We use the unnamed code to calculate, with r2SCAN, the maximum zone-centre phonon frequency without LO shift, volume per atom, density and minimum optical phonon frequency of 10 crystals of space group R3. The table collects the results.

\begin{tabular}{lrrrr}
\hline
crystal & max. phonon at Γ, no LO shift (cm⁻¹) & volume per atom (Å³) & density (g/cm³) & min. optical phonon at Γ (cm⁻¹) \\
\hline
NaZr2BiO6 & 775 & 13.660 & 6.20 & 107.3 \\
Ni3SO6 & 707 & 9.076 & 5.56 & 165.1 \\
Ti2CdGeO6 & 699 & 12.249 & 5.11 & 113.4 \\
AlGa2InO6 & 696 & 10.079 & 6.22 & 153.6 \\
Ti2ZnGeO6 & 660 & 11.059 & 4.95 & 66.5 \\
Ni3TeO6 & 652 & 10.343 & 6.42 & 171.1 \\
Ni3SeO6 & 623 & 9.665 & 6.03 & 174.6 \\
La4Y2O9 & 547 & 15.486 & 6.27 & 87.1 \\
Al4NiPt3 & 371 & 13.969 & 11.17 & 99.1 \\
Mg2GeSnS6 & 361 & 20.051 & 3.58 & 93.2 \\
\hline
\end{tabular}

The minimum optical phonon frequency is highest for Ni3SeO6 and lowest for Ti2ZnGeO6: 174.6 cm⁻¹ against 66.5 cm⁻¹. On the whole, the crystals with the larger volume per atom have the lower minimum optical phonon frequency. Compare Al4NiPt3 and Ti2ZnGeO6. The volume per atom of Al4NiPt3 is larger, 13.969 Å³ against 11.059 Å³, but its minimum optical phonon frequency is higher: 99.1 cm⁻¹ against 66.5 cm⁻¹. On average, the minimum optical phonon frequency is 152.5 cm⁻¹ for the 4 crystals that contain nickel and 103.5 cm⁻¹ for the others.